Below are 10 crystals that contain zirconium with their maximum zone-centre phonon frequency without LO shift, elastic constant C13 and shear modulus, each calculated with PET-OMat-S using UPET.

| crystal | structure | max. phonon at Γ, no LO shift (cm⁻¹) | C13 (GPa) | shear modulus (GPa) |
|---|---|---|---|---|
| ZrSnS4 | P-4m2 | 317 | 24.41 | 23.52 |
| Zr6GeBi2 | P-62m | 277 | 74.30 | 45.36 |
| ZrHfAs3Se | P4mm | 221 | 61.60 | 58.43 |
| Zr2Rh3Mo | R-3m | 304 | 139.42 | 68.73 |
| Zr4Al2CN | P-3m1 | 575 | 67.07 | 82.48 |
| Zr3W2Si3 | P6_3/mcm | 381 | 65.04 | 88.24 |
| ZrMoN2 | P4/mmm | 474 | 130.37 | 90.64 |
| Zr2Hf2N3 | R3m | 531 | 108.27 | 94.84 |
| ZrHfTiN3 | I4mm | 597 | 127.73 | 137.89 |
| ZrW5N6 | P-31m | 582 | 183.47 | 219.89 |

The table places ZrHfTiN3 at the top in maximum zone-centre phonon frequency without LO shift with 597 cm⁻¹ and ZrHfAs3Se at the bottom with 221 cm⁻¹. The table shows a tendency for the maximum zone-centre phonon frequency without LO shift to be higher when the shear modulus is higher. Compared with ZrSnS4, ZrHfAs3Se has a higher shear modulus (58.43 GPa against 23.52 GPa) and still a maximum zone-centre phonon frequency without LO shift that is lower (221 cm⁻¹ against 317 cm⁻¹). Averaged over the 5 crystals that contain nitrogen, the maximum zone-centre phonon frequency without LO shift is 552 cm⁻¹. The remaining crystals average 300 cm⁻¹.